## Calculated band gap, effective electron mass and mean nearest-neighbour distance for crystals that contain hafnium

This table lists the band gap, effective electron mass and mean nearest-neighbour distance of 9 crystals that contain hafnium, calculated with vdW-DF in SIESTA. Unlike the other columns, the mean atomic mass is obtained from the formula alone.

| crystal | band gap (eV) | electron mass (mₑ) | mean atomic mass (u) | mean nearest-neighbour distance (Å) |
|---|---|---|---|---|
| Zr3HfS8 (P-4m2) | 0.9 | 0.234 | 59 | 2.5625 |
| CaHfO3 (cubic perovskite) | 3.7 | 0.537 | 53 | 2.2400 |
| Ba2SrHfTi2O9 (Cmmm) | 2.0 | 0.757 | 52 | 2.1848 |
| Hf2SnPbO6 (Amm2) | 2.5 | 0.365 | 78 | 2.1239 |
| Zr2HfSnO8 (P-42m) | 3.5 | 0.931 | 51 | 2.1039 |
| CaHf2SnO6 (Amm2) | 3.4 | 0.882 | 61 | 2.0998 |
| HfO2 (I4_1/amd) | 4.4 | 0.639 | 70 | 2.0850 |
| Hf2N2O (Cmc2_1) | 3.3 | 0.886 | 80 | 2.0033 |
| HfWO5 (Cc) | 2.3 | 2.343 | 63 | 1.8753 |

The effective electron mass and the mean nearest-neighbour distance broadly move in opposite directions: where the effective electron mass is larger, the mean nearest-neighbour distance is usually smaller. One case that departs from this is Zr2HfSnO8, whose effective electron mass of 0.931 mₑ exceeds the 0.639 mₑ of HfO2, while its mean nearest-neighbour distance of 2.1039 Å is larger than the 2.0850 Å of HfO2. The effective electron mass ranges from 0.234 mₑ for Zr3HfS8 to 2.343 mₑ for HfWO5.